# Values of bulk modulus, effective electron mass, refractive index and Young's modulus calculated for crystals of three elements

Listed below are the bulk modulus, effective electron mass, refractive index and Young's modulus of 7 crystals of three elements, as calculated with PBEsol using the unnamed code.

| crystal | structure | bulk modulus (GPa) | electron mass (mₑ) | long-wavelength refractive index | Young's modulus (GPa) |
|---|---|---|---|---|---|
| SiC3N4 | Pm | 261.13 | 0.75 | 2.4 | 472.98 |
| ScAlO3 | R3c | 189.79 | 2.66 | 2.1 | 262.37 |
| Y5In3O12 | P1 | 154.21 | 0.41 | 2.1 | 160.50 |
| CaIn2O4 | spinel | 131.17 | 0.30 | 2.0 | 106.78 |
| Sc6AsN5 | P31m | 117.58 | 1.11 | 2.8 | 94.44 |
| HfSnS4 | I-4 | 10.91 | 0.61 | 2.4 | 16.61 |
| In2SiF6 | Fm-3m | 23.69 | 0.51 | 1.7 | 11.42 |

Of the crystals listed, SiC3N4 has the highest bulk modulus (261.13 GPa) and HfSnS4 the lowest bulk modulus (10.91 GPa). In general, a higher Young's modulus is accompanied by a higher bulk modulus. Counter to this tendency, the bulk modulus of HfSnS4 (10.91 GPa) is lower than that of In2SiF6 (23.69 GPa), even though the Young's modulus of HfSnS4 is higher (16.61 GPa vs 11.42 GPa).